We calculated the transverse speed of sound and minimum optical phonon frequency of 13 crystals of space group Pm with PET-OMAD-S as implemented in UPET, and the table that follows reports the values obtained.

```
crystal      transverse speed of sound (km/s)  min. optical phonon at Γ (cm⁻¹)
Mo4SiGe7                                  3.6                              110
Al3InP4                                   3.5                               60
ZrTa3Si4                                  3.0                              115
Ti4Ge3C                                   2.7                               98
AlIn3As3P                                 2.4                               48
PdPtSiGe                                  2.3                               59
ScNbVMo                                   2.3                              125
Ta5Pt3Si8                                 2.2                               52
Pt8Si5Ge3                                 2.1                               22
ScRh6Te2C2                                1.8                               58
Sn2Pb6TeSe7                               1.7                               20
Cd2Pb6Se5S3                               1.6                               26
Ge5Pb3                                    1.4                               31
```

As a rule, though not without exceptions, the crystals with a higher minimum optical phonon frequency are also those with a higher transverse speed of sound. Not all crystals follow the trend, as ScNbVMo and Al3InP4 show. The minimum optical phonon frequency is higher for ScNbVMo (125 cm⁻¹ versus 60 cm⁻¹), but the transverse speed of sound of ScNbVMo, 2.3 km/s, is lower than that of Al3InP4, 3.5 km/s. The same kind of deviation also occurs for ScRh6Te2C2 relative to AlIn3As3P, where a higher minimum optical phonon frequency (58 cm⁻¹ versus 48 cm⁻¹) is accompanied by a transverse speed of sound that is lower (1.8 km/s versus 2.4 km/s). If only the 3 crystals that contain lead are considered, the average minimum optical phonon frequency is 26 cm⁻¹, whereas the other crystals give an average of 75 cm⁻¹.